## Calculated mean nearest-neighbour distance, formation energy and density of states near the Fermi level of crystals that contain titanium

For 6 crystals that contain titanium, we calculated the mean nearest-neighbour distance, formation energy and density of states near the Fermi level with r2SCAN, using VASP 6.6.1, and the results are collected in the table below.

| crystal | mean nearest-neighbour distance (Å) | formation energy (eV/atom) | DOS within 0.2 eV of the Fermi level (states/eV per atom) |
|---|---|---|---|
| TiTa5N3 (Cm) | 2.132 | -1.14 | 0.294 |
| Ti4Al2CN (P-3m1) | 2.278 | -1.06 | 0.443 |
| TiTaNbSi6 (P2) | 2.560 | -0.51 | 0.239 |
| Hf2TiTaSi4 (Pmmm) | 2.622 | -0.39 | 0.487 |
| TiCu (P4/nmm) | 2.583 | -0.14 | 0.580 |
| TiAl2Co (R3m) | 2.541 | -0.07 | 0.909 |

The values of the density of states near the Fermi level span from 0.239 states/eV per atom, found for TiTaNbSi6, to 0.909 states/eV per atom, found for TiAl2Co. As a rule, though not without exceptions, a higher formation energy goes along with a higher density of states near the Fermi level in this set. Compare TiTaNbSi6 with TiTa5N3. The formation energy is higher for TiTaNbSi6 (-0.51 eV/atom against -1.14 eV/atom), but the density of states near the Fermi level of TiTaNbSi6 is lower (0.239 states/eV per atom against 0.294 states/eV per atom). The 3 crystals that contain tantalum have a mean density of states near the Fermi level of 0.340 states/eV per atom, while the others average 0.644 states/eV per atom.